Iridium vacancies: maximum shift of a host atom, outward shift of the neighbours, density of states near the Fermi level and defect formation energy

So what's in the table: 11 iridium vacancies, with maximum shift of a host atom, outward shift of the neighbours, density of states near the Fermi level and defect formation energy for each, worked out using PBE in VASP 6.6.1.

| crystal | crystal structure | defect | max. shift of a host atom (Å) | mean outward shift of neighbours (Å) | DOS within 0.4 eV of the Fermi level (states/eV per atom) | defect formation energy (eV) |
|---|---|---|---|---|---|---|
| TiIrO4 | Cmmm | Ir vacancy, cell of 23 atoms | 0.264 | 0.18 | 0.5 | 3.12 |
| Ir2RuWO8 | Cmmm | Ir vacancy, cell of 23 atoms | 0.244 | 0.17 | 0.4 | 0.53 |
| Ir3WO8 | Immm | Ir vacancy (site 1 of 2), cell of 23 atoms | 0.172 | 0.13 | 0.6 | 1.17 |
| CuIr2S4 | spinel | Ir vacancy, cell of 27 atoms | 0.170 | 0.10 | 0.6 | 2.17 |
| RhIrO4 | Cmmm | Ir vacancy, cell of 23 atoms | 0.126 | 0.10 | 0.7 | 4.10 |
| SrIr2 | cubic Laves | Ir vacancy, cell of 23 atoms | 0.157 | 0.09 | 0.9 | 0.66 |
| IrWO6 | P4/mmm | Ir vacancy, cell of 31 atoms | 0.101 | 0.07 | 0.6 | 9.49 |
| Co2Ir | Immm | Ir vacancy, +4.5% biaxial strain in the (010) plane, cell of 23 atoms | 0.101 | -0.02 | 1.6 | 2.20 |
| IrRu | P4/mmm | Ir vacancy, cell of 31 atoms | 0.035 | -0.03 | 1.1 | 2.81 |
| Cu2Ir | CdI2 type | Ir vacancy, −1.5% biaxial strain in the (0001) plane, cell of 26 atoms | 0.060 | -0.03 | 0.7 | 1.57 |
| CoIr | R-3m | Ir vacancy, −1.5% biaxial strain in the (0001) plane, cell of 31 atoms | 0.059 | -0.05 | 1.4 | 1.75 |

In most cases, a crystal with a larger outward shift of the neighbours also has a larger maximum shift of a host atom. It doesn't hold for the Ir vacancy in RhIrO4 compared with the Ir vacancy in SrIr2. Its outward shift of the neighbours is larger (0.10 Å against 0.09 Å), yet its maximum shift of a host atom, at 0.126 Å, is smaller than that of the Ir vacancy in SrIr2, at 0.157 Å.